# Crystals that contain oxygen compared by formation energy and band gap

The table lists the formation energy and band gap of 8 crystals that contain oxygen, calculated with PBE in VASP.

| crystal | structure | formation energy (eV/atom) | band gap (eV) |
|---|---|---|---|
| TiZnBi2O6 | P4mm | −1.78 | 1.627 |
| BaLiBiTeO6 | F-43m | −1.62 | 1.570 |
| NbTeO | Cmmm | −1.22 | 0.000 |
| AlGaIn2O4 | P312 | −1.78 | 0.000 |
| NiSnBi2O6 | Cm | −1.15 | 0.000 |
| Ti3Sn3S2O2 | C2 | −1.02 | 0.000 |
| KNb2AlO6 | P4/mmm | −2.21 | 0.000 |
| HfNb3S4O4 | Cmmm | −1.79 | 0.000 |

Of these, Ti3Sn3S2O2 has the highest formation energy (−1.02 eV/atom) and KNb2AlO6 the lowest formation energy (−2.21 eV/atom). Sorting by formation energy does not sort the crystals by band gap in any clear way. TiZnBi2O6 and HfNb3S4O4 have nearly the same formation energy (−1.78 eV/atom and −1.79 eV/atom), but their band gap differs clearly: 1.627 eV against 0.000 eV.